**Maximum zone-centre phonon frequency without LO shift and maximum atomic spin moment for crystals of space group R-3m**

This table lists maximum zone-centre phonon frequency without LO shift and maximum atomic spin moment for 6 crystals of space group R-3m. All values were calculated with r2SCAN in VASP.

```json
[
  {"crystal": "TaVO4", "max. phonon at Γ, no LO shift (cm⁻¹)": 698.22, "max. spin moment of an atom (μB)": 1.925},
  {"crystal": "CuCrO2", "max. phonon at Γ, no LO shift (cm⁻¹)": 708.66, "max. spin moment of an atom (μB)": 2.898},
  {"crystal": "KCrO2", "max. phonon at Γ, no LO shift (cm⁻¹)": 561.30, "max. spin moment of an atom (μB)": 2.910},
  {"crystal": "CrAuO2", "max. phonon at Γ, no LO shift (cm⁻¹)": 652.48, "max. spin moment of an atom (μB)": 2.901},
  {"crystal": "KGdO2", "max. phonon at Γ, no LO shift (cm⁻¹)": 466.30, "max. spin moment of an atom (μB)": 6.750},
  {"crystal": "CrAgO2", "max. phonon at Γ, no LO shift (cm⁻¹)": 638.33, "max. spin moment of an atom (μB)": 2.888}
]
```

Where the maximum atomic spin moment is larger, the maximum zone-centre phonon frequency without LO shift is usually lower. Compare CuCrO2 with TaVO4. The maximum atomic spin moment of CuCrO2, 2.898 μB, is larger than the 1.925 μB of TaVO4. The maximum zone-centre phonon frequency without LO shift of CuCrO2, 708.66 cm⁻¹, is higher than the 698.22 cm⁻¹ of TaVO4. This goes against the tendency. The maximum zone-centre phonon frequency without LO shift ranges from 466.30 cm⁻¹ for KGdO2 to 708.66 cm⁻¹ for CuCrO2.